## Crystals that contain tantalum: calculated density, mean nearest-neighbour distance and formation energy

Calculations with PET-MAD-S 1.6 in UPET 0.3.1 were carried out for 17 crystals that contain tantalum, and the resulting density, mean nearest-neighbour distance and formation energy are collected below. The column of mean atomic mass is derived from the chemical formula alone.

<table>
<tr><th>crystal</th><th>structure</th><th>mean atomic mass (u)</th><th>density (g/cm³)</th><th>mean nearest-neighbour distance (Å)</th><th>formation energy (eV/atom)</th></tr>
<tr><td>ZrTaC2</td><td>Pmm2</td><td>74.05</td><td>9.85</td><td>2.270</td><td>-0.29</td></tr>
<tr><td>Ta2MoCN2</td><td>Amm2</td><td>82.98</td><td>12.07</td><td>2.059</td><td>-0.81</td></tr>
<tr><td>TaNb2Mo3</td><td>P4/mmm</td><td>109.10</td><td>10.77</td><td>2.794</td><td>-0.13</td></tr>
<tr><td>TaNbN</td><td>P4/nmm</td><td>95.95</td><td>12.22</td><td>2.226</td><td>-0.86</td></tr>
<tr><td>Hf4Ta2NbC7</td><td>C2/m</td><td>89.49</td><td>12.58</td><td>2.259</td><td>-0.98</td></tr>
<tr><td>Hf2TaCN2</td><td>Pm</td><td>96.33</td><td>13.85</td><td>2.225</td><td>-1.49</td></tr>
<tr><td>TaBiSe4</td><td>I4_1/a</td><td>117.64</td><td>7.14</td><td>2.517</td><td>-0.45</td></tr>
<tr><td>Ta2N</td><td>P6_3/mmc</td><td>125.30</td><td>15.57</td><td>2.234</td><td>-0.81</td></tr>
<tr><td>TaSiGe2</td><td>R3m</td><td>88.57</td><td>6.43</td><td>2.438</td><td>0.61</td></tr>
<tr><td>TaAl3</td><td>P4/mmm</td><td>65.47</td><td>6.66</td><td>2.799</td><td>-0.12</td></tr>
<tr><td>TiTaCu2</td><td>Heusler</td><td>88.98</td><td>10.15</td><td>2.664</td><td>0.14</td></tr>
<tr><td>TiTaC2</td><td>P4/mmm</td><td>63.21</td><td>9.83</td><td>2.202</td><td>-0.95</td></tr>
<tr><td>Ta2WCN2</td><td>Pm</td><td>97.63</td><td>14.25</td><td>2.076</td><td>-0.69</td></tr>
<tr><td>Ta2Ga3</td><td>P4/m</td><td>114.21</td><td>11.87</td><td>2.636</td><td>-0.21</td></tr>
<tr><td>TaGa3</td><td>I4/mmm</td><td>97.53</td><td>10.48</td><td>2.669</td><td>-0.21</td></tr>
<tr><td>Ta2Ag</td><td>Cmmm</td><td>156.59</td><td>14.80</td><td>2.776</td><td>0.30</td></tr>
<tr><td>Ta8CN7</td><td>Pm</td><td>97.35</td><td>12.33</td><td>2.009</td><td>-0.87</td></tr>
</table>

Crystals with a higher formation energy tend to have a larger mean nearest-neighbour distance as well, though not without exceptions. The tendency does not hold for Ta2WCN2 compared with Hf4Ta2NbC7. With formation energy values of -0.69 eV/atom and -0.98 eV/atom, their mean nearest-neighbour distances are 2.076 Å and 2.259 Å, so the mean nearest-neighbour distance of Ta2WCN2 is smaller.

Likewise, the tendency is not followed by TaSiGe2 and TaNb2Mo3. A higher formation energy is found for TaSiGe2 than for TaNb2Mo3 (0.61 eV/atom and -0.13 eV/atom, respectively), while the mean nearest-neighbour distance of TaSiGe2, at 2.438 Å, is smaller than that of TaNb2Mo3, at 2.794 Å. Averaged over the 6 crystals that contain nitrogen, the formation energy is -0.92 eV/atom. For the remaining crystals the average is -0.21 eV/atom. The highest formation energy in the table is found for TaSiGe2 (0.61 eV/atom), the lowest for Hf2TaCN2 (-1.49 eV/atom).